### Calculated formation energy, lattice parameter a and density for crystals of space group R3

Calculated with N12 in VASP: formation energy, lattice parameter a and density for 8 crystals of space group R3. Mean atomic mass is not a calculated result. It follows from the formula.

| crystal | formation energy (eV/atom) | mean atomic mass (u) | a (Å) | density (g/cm³) |
|---|---|---|---|---|
| Co3IrSi3Ge | -0.7479 | 65.74 | 6.40 | 9.348 |
| Co3PdSi3Ge | -0.6624 | 55.01 | 6.40 | 7.724 |
| Co3NiSi3Ge | -0.7289 | 49.05 | 6.30 | 7.304 |
| TiZn2PbO6 | -1.6746 | 48.18 | 5.25 | 7.186 |
| ZrTiZn2O6 | -2.4417 | 36.58 | 5.17 | 5.638 |
| TiZn2SnO6 | -1.9491 | 39.33 | 5.17 | 6.148 |
| HfTiZn2O6 | -2.4840 | 45.31 | 5.15 | 7.061 |
| TiZn2GeO6 | -1.9607 | 34.73 | 5.03 | 5.916 |

Formation energy is highest for Co3PdSi3Ge (-0.6624 eV/atom) and lowest for HfTiZn2O6 (-2.4840 eV/atom). Crystals with a larger lattice parameter a mostly have a higher formation energy, with some exceptions.

Co3IrSi3Ge and Co3NiSi3Ge go against this: Co3IrSi3Ge has the larger lattice parameter a (6.40 Å against 6.30 Å) but the lower formation energy (-0.7479 eV/atom against -0.7289 eV/atom). Down the group, formation energy rises at each step: TiZn2GeO6 -1.9607 eV/atom, TiZn2SnO6 -1.9491 eV/atom, TiZn2PbO6 -1.6746 eV/atom. For the 5 crystals that contain oxygen, mean formation energy is -2.1020 eV/atom. For all others it is -0.7131 eV/atom.